Below are calculated values of band gaps for 11 crystals that contain silicon. The calculations used PBE+D3 in GPAW. Before these calculations, each structure had been relaxed with PBE+D3(BJ). The mean atomic mass is not a calculated result. It follows from the formula. PBE+D3 tends to give band gaps below the measured values.

| crystal | structure | band gap (eV) | mean atomic mass (u) |
|---|---|---|---|
| MgSiN2 | R3m | 1.648 | 20.1 |
| Si4GeC7 | P-6 | 0.289 | 22.4 |
| Si4SnC7 | P-6 | 0.241 | 26.3 |
| SiGeN2F2 | Cmmm | 1.148 | 27.8 |
| SiP | Cmc2_1 | 1.044 | 29.5 |
| ZnSiN2 | P-6m2 | 0.000 | 30.4 |
| ZnSiN2 | R3m | 0.740 | 30.4 |
| AgSiF6 | P-1 | 0.000 | 31.2 |
| Si4PbC7 | P-6 | 0.229 | 33.6 |
| SiPbN2 | P3m1 | 0.761 | 65.8 |
| Hg2SiO4 | Fddd | 1.511 | 70.5 |

The band gap and the mean atomic mass show no clear relation in this table.